### Crystals of space group P-43m that contain phosphorus compared by lattice parameter a and maximum zone-centre phonon frequency without LO shift

This table holds 6 crystals of space group P-43m that contain phosphorus. Each row gives the lattice parameter a and maximum zone-centre phonon frequency without LO shift, calculated with MACE-MPA-0+D3(BJ) in MACE.

```
crystal,a (Å),"max. phonon at Γ, no LO shift (cm⁻¹)"
BaNaIn3P4,6.384,368.16
In4Sb3P,6.370,287.52
NaSrIn3P4,6.271,366.74
NaCaIn3P4,6.175,358.59
GaIn3P4,5.807,328.55
Al4SbP3,5.602,400.87
```

Compare the lattice parameter a with the maximum zone-centre phonon frequency without LO shift. No clear trend links them in this set.